Density, formation energy and volume per atom, calculated with PBE in VASP 6.6.1, for 16 crystals that contain zirconium. Values are below.

| crystal | structure | density (g/cm³) | formation energy (eV/atom) | volume per atom (Å³) |
|---|---|---|---|---|
| CaZrSi2As2 | Imm2 | 4.5 | -0.326 | 20.794 |
| Ba2ZrSnO6 | Fm-3m | 6.5 | -2.760 | 14.909 |
| ZrHfAl4C5 | R3m | 5.5 | -0.450 | 12.026 |
| ZrSiO4 | P-3m1 | 2.2 | -2.872 | 22.894 |
| BaZrAl2O6 | I-42m | 5.7 | -2.878 | 11.091 |
| ZrHfCd2O6 | P4/mmm | 7.0 | -2.213 | 13.958 |
| ZrHf5C2N4 | C2/m | 12.2 | -1.548 | 12.051 |
| Zr3VN4 | Cmmm | 6.9 | -1.519 | 11.468 |
| Zr4HfN5 | R-3m | 8.5 | -1.764 | 12.045 |
| ZrSi7C8 | R3m | 3.6 | -0.174 | 11.182 |
| Zr3Hf2CN4 | I4mm | 9.6 | -1.616 | 12.133 |
| Zr2Co2SbP | R3m | 7.3 | -0.835 | 17.200 |
| Sc4ZrHfO10 | Amm2 | 4.6 | -3.549 | 13.732 |
| ZrNb2N3 | C2/m | 7.9 | -1.262 | 11.225 |
| NaLiZrMoO6 | R3 | 4.4 | -2.434 | 11.798 |
| Zr2NbN3 | Cmmm | 7.5 | -1.500 | 11.693 |

ZrHf5C2N4 has the highest density in the table, 12.2 g/cm³. ZrSiO4 has the lowest, 2.2 g/cm³. No clear link between volume per atom and density in this table.

Density follows from two numbers. One is the mean atomic mass in u. The other is the volume per atom in Å³. Mass over volume, times 1.6605, gives g/cm³. Mean density for the 3 crystals that contain silicon: 3.4 g/cm³. For the rest: 7.2 g/cm³. With PBE, volumes are usually a little too large. Densities are a little too low as a result.